For 12 films with (001) faces we computed the surface energy and work function at the PBE level in SIESTA 5.4.2. The results are given in the following table.

| crystal | crystal structure | film | surface energy (J/m²) | work function (eV) |
|---|---|---|---|---|
| NiCu5(001) | P2/m | 18.7 Å | 1.735 | 4.717 |
| NiH(001) | rock salt | 9.3 Å | 1.449 | 4.593 |
| Rh(001) | fcc | 11.5 Å | 2.517 | 4.840 |
| BaSi(001) | Cmcm | 8.3 Å | 0.608 | 2.068 |
| Fe2Co(001) | Fmmm | 18.1 Å | 2.773 | 4.474 |
| HfTa2C3(001) | Immm | 19.2 Å | 3.724 | 3.909 |
| W3Mo4(001) | C2/m | 15.7 Å | 3.311 | 3.340 |
| Al4Ni(001) | I4/m | 3.9 Å | 1.082 | 3.868 |
| Cu(001) | fcc | 8.9 Å | 1.753 | 4.378 |
| HfTiN2(001) | Pmmn | 6.2 Å | 2.875 | 2.970 |
| Mo(001) | bcc | 11.1 Å | 3.413 | 3.308 |
| ZrC(001) | rock salt | 14.1 Å | 1.685 | 3.720 |

The surface energy and the work function appear unrelated in this table, at least in any clear way. Of all the crystals listed, HfTa2C3(001) has the highest surface energy at 3.724 J/m², while BaSi(001) has the lowest at 0.608 J/m².